### Change in volume per atom and distance to the site's neighbours of point defects in crystals that contain nickel

Here are 15 point defects in crystals that contain nickel with their change in volume per atom and distance to the site's neighbours. Every value comes from a PBEsol calculation in Quantum ESPRESSO 7.5.

| crystal | crystal structure | defect | change in volume (%) | mean distance to neighbours (Å) |
|---|---|---|---|---|
| ZrNi2 | cubic Laves | 25% Ti | -2.59 | 2.835 |
| Zn3Ni3Au2 | P-4m2 | 25% Li | -2.15 | 2.618 |
| NiSi2 | fluorite | 25% Co | -2.00 | 2.301 |
| Ni3Pb2S2 | R-3m | 25% P | -1.45 | 2.180 |
| NiPtSi | half-Heusler | Pd-doped, cell of 24 atoms | -0.07 | 2.377 |
| AlNi | CsCl type | 12.5% Ga | 0.33 | 2.484 |
| FeNi3 | Cmmm | 16.7% Cu | 0.91 | 2.473 |
| Ni | fcc | 6.25% Mn | 0.96 | 2.466 |
| CoNi2Si6 | P-3m1 | As-doped, cell of 36 atoms | 1.21 | 2.566 |
| NiRuSi2 | P2_1 | Au-doped, −2% biaxial strain in the (001) plane, cell of 32 atoms | 1.39 | 2.675 |
| In5Ni6Cu | Pmm2 | 20% Pb | 1.43 | 2.585 |
| TiCdNi | P-62m | 16.7% Au | 2.42 | 2.800 |
| Zn4Ni3Cu | I4/mmm | 16.7% Ag, +1.6% biaxial strain in the (001) plane | 3.21 | 2.628 |
| BaNiS2 | P4/nmm | 25% Al | 3.57 | 2.350 |
| Al2Ni | CdI2 type | 25% Cd | 6.53 | 2.719 |

ZrNi2 with 25% Ti has the largest distance to the site's neighbours in the table, 2.835 Å, while Ni3Pb2S2 with 25% P has the smallest, 2.180 Å. Knowing the change in volume per atom here tells you little about the distance to the site's neighbours.